## Crystals that contain silicon compared by effective hole mass and band gap

The values of effective hole mass and band gap in this table are calculated, not measured. They come from GFN1-xTB runs in tblite 0.8.0 for 10 crystals that contain silicon. The crystal structures had been relaxed with PBEsol before these calculations.

```
crystal,structure,hole mass (mₑ),band gap (eV)
Si3N4,P31c,2.4,5.15
Si5GeN8,Pm,1.7,4.93
Si4PbC5,P3m1,1.6,1.90
Si4SnC5,R3m,1.5,2.18
TiSi6C7,R3m,1.4,0.40
Si4SnC5,P3m1,1.4,1.95
ZrSi3C4,P3m1,1.3,0.97
ZrSi4C5,P3m1,1.2,1.05
Si13Ge,R3m,0.3,0.37
Si13Ge,Cm,0.3,0.38
```

The largest band gap here is 5.15 eV, for Si3N4. The smallest is 0.37 eV, for Si13Ge (R3m). Where the band gap is larger, the effective hole mass is mostly larger too. Compare ZrSi4C5 with TiSi6C7. The band gap of ZrSi4C5 is larger, at 1.05 eV versus 0.40 eV. Its effective hole mass, at 1.2 mₑ versus 1.4 mₑ, is smaller all the same.